Calculated work function, density of states near the Fermi level and maximum atomic spin moment for films with (100) faces

The table lists 7 films with (100) faces. For each, it gives the work function, density of states near the Fermi level and maximum atomic spin moment. All values were calculated with revPBE in SIESTA 5.4.2. The crystal structures were relaxed beforehand with PBEsol.

```
crystal         crystal structure    film  work function (eV)  DOS within 0.2 eV of the Fermi level (states/eV per atom)  max. spin moment of an atom (μB)
CrNi3(100)                 I4/mmm   3.5 Å               4.268                                                       1.38                             3.047
FeCoNi(100)                  I4mm   4.9 Å               3.850                                                       1.18                             2.904
NiCu(100)                    C2/m   4.0 Å               4.857                                                       1.17                             0.263
Fe4Ni(100)                   C2/m  17.2 Å               3.624                                                       0.94                             2.935
ZrTiCoSi2(100)              I-4m2   7.5 Å               3.617                                                       0.68                             0.775
SrFe2O3(100)                 Cmmm   7.7 Å               2.503                                                       0.64                             3.363
TiNbO4(100)                 I-4m2   5.9 Å               3.203                                                       0.33                             0.179
```

The top value of the work function belongs to NiCu(100): 4.857 eV. The bottom value belongs to SrFe2O3(100): 2.503 eV. Compare the density of states near the Fermi level with the work function. Crystals with a higher density of states near the Fermi level mostly have a larger work function too. This is a tendency, not a rule. An exception is CrNi3(100) compared with NiCu(100). Its density of states near the Fermi level is higher: 1.38 states/eV per atom versus 1.17 states/eV per atom. Its work function is smaller: 4.268 eV versus 4.857 eV. The mean work function is 4.150 eV for the 4 crystals that contain nickel. It is 3.108 eV for the remaining ones.